Calculated density, band gap and volume per atom for crystals that contain cadmium

Calculated density, band gap and volume per atom for 8 crystals that contain cadmium (RPBE+D3, GPAW 26.7.0). The mean atomic mass is not a calculated result but follows from the formula.

| crystal | density (g/cm³) | band gap (eV) | mean atomic mass (u) | volume per atom (Å³) |
|---|---|---|---|---|
| Li2LaCd (Heusler) | 4.5 | 0.000 | 66.3 | 24.2 |
| CdS (zinc blende) | 4.7 | 1.258 | 72.2 | 25.4 |
| Cd2SeS (P-4m2) | 5.1 | 0.923 | 84.0 | 27.1 |
| Cd4TeS3 (P-43m) | 5.1 | 0.857 | 84.2 | 27.7 |
| Cd2TeS (P-4m2) | 5.3 | 0.644 | 96.1 | 30.0 |
| Cd4Te3S (P-43m) | 5.5 | 0.699 | 108.1 | 32.6 |
| CdTe (zinc blende) | 5.6 | 0.805 | 120.0 | 35.3 |
| CdTe (wurtzite) | 5.6 | 0.851 | 120.0 | 35.3 |

Averaged over the 5 crystals that contain tellurium, the density is 5.4 g/cm³. The remaining crystals average 4.8 g/cm³. There is a general tendency here for a higher density to go with a larger volume per atom. To get density in g/cm³: take the mean atomic mass in u, divide by the volume per atom in Å³, and multiply by 1.6605. As a rule, RPBE+D3 underestimates band gaps relative to measurement.